# Net spin moments per atom of crystals of three elements

Below are net spin moments per atom of 19 crystals of three elements, calculated with LDA using GPAW 26.7.0. All structures had been relaxed with PBE before these runs. The mean atomic mass is not a computed result, it follows from the formula.

```
crystal	mean atomic mass (u)	net moment per atom (μB)
AlCo2Cu (P-6m2)	52.1	0.364
RuPbSe4 (Cmmm)	104.0	0.000
Co6WMo (P-6m2)	79.2	0.149
Al2Cu3Ru3 (R-3m)	68.5	0.190
GaFe3O6 (R3)	33.3	0.500
ScCoSn (Fmmm)	74.2	0.000
TaRuO4 (Cmmm)	57.7	0.122
TiTaCo6 (P4/mmm)	72.8	0.000
TiMnSb2 (P-3m1)	86.6	0.850
MnFeCo2 (Immm)	57.2	2.043
MnZn2Te3 (Imm2)	94.7	0.833
Fe2CoPt (Amm2)	91.4	1.809
NaVSe2 (R-3m)	58.0	0.500
MgCo4Ge (P-6m2)	55.4	0.602
Co2NiCu (P-6m2)	60.0	0.967
MgV2O4 (spinel)	27.2	0.517
CoNi2Pd (I4/mmm)	70.7	0.852
MnAs2O6 (P-31m)	33.4	0.555
Zr3VN4 (Cmmm)	47.6	0.104
```

The net spin moment per atom averages 1.451 μB over the 3 crystals that contain iron and 0.413 μB over the rest. The net spin moment per atom says little about the mean atomic mass here.